The following table gives calculated values for the lattice parameter a, formation energy and density of 6 crystals of space group I4_1md that contain oxygen. The calculations were carried out in the unnamed code with r2SCAN.

```
crystal  a (Å)  formation energy (eV/atom)  density (g/cm³)
TiTaO4    6.66                      -3.149            7.152
MoSnO4    6.64                      -1.918            6.550
NbVO4     6.62                      -2.819            5.225
GeSnO4    6.51                      -1.794            6.596
GaIrO4    6.33                      -1.349            8.783
NiAsO4    6.25                      -1.179            5.912
```

The table suggests an inverse connection between formation energy and lattice parameter a. Crystals with a higher formation energy usually show a smaller lattice parameter a. The trend does not hold for MoSnO4 and NbVO4. Although the formation energy of MoSnO4 is higher (-1.918 eV/atom compared with -2.819 eV/atom), its lattice parameter a of 6.64 Å is larger than the 6.62 Å of NbVO4. The lattice parameter a ranges from 6.25 Å for NiAsO4 to 6.66 Å for TiTaO4.